**The layer spacing and band gap of sheets that contain magnesium from calculations**

In this section we compare 9 sheets that contain magnesium. With PBE+D3(BJ) in VASP, we calculate their layer spacing and band gap, which the table lists.

```
crystal,form,layer spacing (Å),band gap (eV)
MgCl2,"parallel, Cl over Mg",5.889,5.94
MgBr2,4 layers,6.264,4.55
MgCd2Cl6,2 layers,5.902,3.95
MgI2,"turned 180°, I over I",7.518,3.51
MgZnBr4,3 layers,6.281,3.42
MgH2O2,5 layers,4.599,3.37
MgCdH4O4,2 layers,4.619,2.46
Mg3CuCl8,2 layers,5.842,0.00
MgSnI2O2,2 layers,9.108,0.00
```

With a layer spacing of 5.889 Å for MgCl2 and 5.842 Å for Mg3CuCl8, the two crystals are almost equal in this respect, yet the band gap is 5.94 eV for MgCl2 and 0.00 eV for Mg3CuCl8. For this set of crystals, knowing the layer spacing tells us little about the band gap.